**Comparison of lattice parameter c and elastic constant C12 across crystals of space group I4_1md that contain nitrogen**

Calculations with PET-OMat-S in UPET 0.3.1 were carried out for 7 crystals of space group I4_1md that contain nitrogen, and the resulting lattice parameter c and elastic constant C12 are tabulated below.

```
crystal,c (Å),C12 (GPa)
VMnN,8.1955,63
TiWN,8.2951,183
TiMoN,8.4258,161
TiNbCN,8.8463,134
HfNbCN,9.1415,123
ZrNbCN,9.1806,121
NbN,10.4007,176
```

When the lattice parameter c is compared with the elastic constant C12, no consistent pattern is found for these crystals. If one element is taken down its group as in TiNbCN 134 GPa, ZrNbCN 121 GPa, HfNbCN 123 GPa, the elastic constant C12 is found to go up and down rather than in a single direction.